Calculated elastic constant C12 and Young's modulus of crystals of three elements

For this report I calculated the elastic constant C12 and Young's modulus of 19 crystals of three elements, using SevenNet-0 in SevenNet, and the results are gathered in the table below.

| crystal | structure | C12 (GPa) | Young's modulus (GPa) |
|---|---|---|---|
| KSbF6 | Fm-3m | 5.40 | 3.4 |
| YHF2 | P4/mmm | 12.54 | 75.6 |
| CsMo2Se6 | Fd-3m | 29.75 | 27.5 |
| In2AsP | P3m1 | 38.13 | 60.6 |
| Si3Ge5Sn2 | P3m1 | 43.20 | 43.3 |
| Zn6TeSe5 | P3m1 | 44.67 | 52.9 |
| CdGeAs2 | I-42d | 44.86 | 33.6 |
| LaPbO | P4/nmm | 48.49 | 41.2 |
| GePb4C3 | P-43m | 61.31 | 38.5 |
| Ca4HfO6 | R-3c | 68.21 | 98.1 |
| NiGeAs | half-Heusler | 97.00 | 46.1 |
| LaCe2O3 | P-3m1 | 97.27 | 143.1 |
| HfCrC2 | R-3m | 102.47 | 277.5 |
| ErTaC2 | R-3m | 106.24 | 256.7 |
| NbSi5C6 | P3m1 | 137.05 | 258.1 |
| VSiC2 | P3m1 | 145.84 | 151.0 |
| LiNi6P4 | P-6m2 | 157.09 | 100.0 |
| Ti2WSi2 | P4/mbm | 159.53 | 164.7 |
| Ta2NbN3 | P-6 | 251.32 | 213.8 |

The elastic constant C12 is highest for Ta2NbN3, at 251.32 GPa, and lowest for KSbF6, at 5.40 GPa. Broadly speaking, the Young's modulus and the elastic constant C12 rise together, though there are some exceptions. YHF2 goes against this. Its Young's modulus is higher than that of GePb4C3 (75.6 GPa against 38.5 GPa), yet its elastic constant C12 is lower (12.54 GPa against 61.31 GPa). Another case that does not fit is In2AsP against LaPbO. Although In2AsP has the higher Young's modulus, at 60.6 GPa rather than 41.2 GPa, its elastic constant C12 of 38.13 GPa is lower than the 48.49 GPa calculated for LaPbO.